Point defects in crystals that contain tantalum: distance to the site's neighbours and change in volume per atom

The table below lists the distance to the site's neighbours and change in volume per atom of 14 point defects in crystals that contain tantalum, all calculated with MACE-MPA-0 in MACE.

\begin{tabular}{lrrrr}
\hline
crystal & crystal structure & defect & mean distance to neighbours (Å) & change in volume (\%) \\
\hline
TaNbCN & R3m & Zr-doped, cell of 28 atoms & 2.289 & 0.8 \\
Ta3Nb2C5 & I4/mmm & 20\% B & 2.267 & 1.7 \\
TaNb4N5 & Amm2 & 10\% F & 2.322 & 1.8 \\
ScTaO4 & I-4m2 & 12.5\% F & 2.260 & 1.2 \\
Mg2TaN3 & C2/m & Zr-doped, cell of 36 atoms & 2.209 & 1.7 \\
TaCo2Ru & P4/mmm & Ni-doped, cell of 32 atoms & 2.618 & -0.7 \\
TiTaCN & R3m & S-doped, cell of 28 atoms & 2.393 & 3.5 \\
Ta6SiGe & Pm-3 & In-doped, cell of 32 atoms & 2.956 & 1.5 \\
K2TaNbO6 & P4/mmm & 8.33\% Cl & 2.378 & 5.6 \\
Ta2Si & Ibam & Ge-doped, −1\% biaxial strain in the (100) plane, cell of 24 atoms & 2.625 & 0.3 \\
TaSi2 & P6\_222 & Sb-doped, cell of 27 atoms & 2.918 & 2.2 \\
NaLiTaNbO6 & R3 & Pb-doped, cell of 40 atoms & 2.559 & 5.0 \\
LuYTa2O8 & C2 & Hf-doped, cell of 24 atoms & 2.020 & 1.4 \\
Ta2NbN3 & P-6 & O-doped, cell of 36 atoms & 2.202 & 0.3 \\
\hline
\end{tabular}

Comparing the distance to the site's neighbours with the change in volume per atom across the table reveals no consistent pattern. Splitting the table by whether the crystals contain oxygen gives mean changes in volume per atom of 3.3 % for those 4 and 1.3 % for the rest. Of all entries, K2TaNbO6 with 8.33% Cl shows the largest change in volume per atom (5.6 %). At the other end stands Ni-doped TaCo2Ru, with -0.7 %.